The volume per atom and Young's modulus in the following table were computed in SevenNet with SevenNet-0+D3(BJ), for 11 crystals that contain zinc.

```
crystal	structure	volume per atom (Å³)	Young's modulus (GPa)
ZnSnO3	C2/m	12.902	143
ZnAl2Se2S2	Cmm2	21.827	64
ZnGa2SiAs4	I-42m	22.255	59
ZnGa2Se2S2	Cmm2	22.113	59
Mg2Zn3Cd2S7	R3m	21.818	58
MgZnSe2	Pmn2_1	24.299	50
ZnIn2Se2S2	Cmm2	25.328	44
ZnIn2Se4	Ama2	26.776	38
MgZnCl4	C2/m	21.931	30
MnZnCd2Te4	Cm	31.738	25
ZnCd2HgTe4	Cm	33.044	24
```

ZnSnO3 has the highest Young's modulus in the table, 143 GPa, and ZnCd2HgTe4 the lowest, 24 GPa. On the whole, the volume per atom tends to be smaller where the Young's modulus is higher. MgZnSe2 and MgZnCl4 go against this. The Young's modulus of MgZnSe2 is higher (50 GPa against 30 GPa), but its volume per atom is larger than that of MgZnCl4 (24.299 Å³ against 21.931 Å³). In the series ZnAl2Se2S2 64 GPa, ZnGa2Se2S2 59 GPa, ZnIn2Se2S2 44 GPa, only one element changes, moving down a group of the periodic table, and the Young's modulus falls at every step.